Crystals of two elements: mean nearest-neighbour distance and basal-plane Drude plasma energy

For 7 crystals of two elements I ran PBEsol calculations in SIESTA. The table shows the resulting mean nearest-neighbour distance and basal-plane Drude plasma energy.

\begin{tabular}{lrrr}
\hline
crystal & structure & mean nearest-neighbour distance (Å) & basal-plane Drude plasma energy (eV) \\
\hline
TiAu & P4/nmm & 2.70 & 4.5 \\
ScP2 & P6/mmm & 2.53 & 8.6 \\
Na2F & CdI2 type & 2.38 & 4.7 \\
Ta2C & CdI2 type & 2.18 & 3.5 \\
LaO2 & I4/mmm & 2.13 & 1.3 \\
ScB2 & P6/mmm & 2.04 & 5.8 \\
Li2F & CdI2 type & 2.03 & 5.4 \\
\hline
\end{tabular}

ScP2 has the highest basal-plane Drude plasma energy in the table at 8.6 eV, and LaO2 has the lowest basal-plane Drude plasma energy at 1.3 eV. As far as I can tell, the basal-plane Drude plasma energy doesn't follow the mean nearest-neighbour distance here, in either direction.